A table of crystals of space group P2_1/m that contain tin with their band gap and formation energy

Calculations with r2SCAN in GPAW 26.7.0 supply the band gap and formation energy of 6 crystals of space group P2_1/m that contain tin, and these values make up the table below. The mean atomic mass is given for reference. It is determined by the formula rather than by the calculations.

```
crystal  mean atomic mass (u)  band gap (eV)  formation energy (eV/atom)
SnSO3                   39.75            3.3                      -1.229
Cu2PdSn                 88.06            0.0                      -0.180
Ag3SnP7                 59.92            0.7                      -0.085
Ge2SnN4                 45.71            1.7                       0.003
CuAg2Sn                 99.50            0.0                       0.064
Ge3Sn                   84.15            0.0                       0.098
```

The mean atomic mass and the band gap tend to move in opposite directions: where the mean atomic mass is higher, the band gap is mostly smaller.